## Crystals of three elements and their density and longitudinal speed of sound

The table lists density and longitudinal speed of sound for 12 crystals of three elements. All values were calculated with SevenNet-0 in SevenNet.

| crystal | structure | density (g/cm³) | longitudinal speed of sound (km/s) |
|---|---|---|---|
| Zr2HfN3 | I4/mmm | 9.218 | 6.581 |
| HfCdN2 | P3m1 | 9.586 | 4.685 |
| HfTaO4 | P-4m2 | 10.599 | 4.850 |
| NiPt3Si4 | P2_1/m | 10.734 | 4.357 |
| MgSiO3 | Ibam | 2.317 | 8.309 |
| Mn2Ni9Pt | Cmmm | 10.029 | 5.207 |
| Ga4As3P | Amm2 | 4.837 | 4.587 |
| TaMo3C4 | Pm-3m | 10.024 | 6.105 |
| TiSiC2 | P6_3mc | 3.579 | 8.804 |
| Ga2SiO5 | Pnma | 4.381 | 6.913 |
| TiVO4 | Cmcm | 3.598 | 5.711 |
| Co4Se5S3 | R3 | 6.458 | 5.149 |

The highest density in the table belongs to NiPt3Si4, at 10.734 g/cm³, and the lowest to MgSiO3, at 2.317 g/cm³. On the whole, density runs against longitudinal speed of sound: where the longitudinal speed of sound is higher, the density tends to be lower.

Compare Mn2Ni9Pt with Ga4As3P. Mn2Ni9Pt has the higher longitudinal speed of sound, 5.207 km/s against 4.587 km/s, and still its density of 10.029 g/cm³ is higher than the 4.837 g/cm³ of Ga4As3P. A mean density of 9.801 g/cm³ holds for the 3 crystals that contain hafnium, against 6.217 g/cm³ for the rest.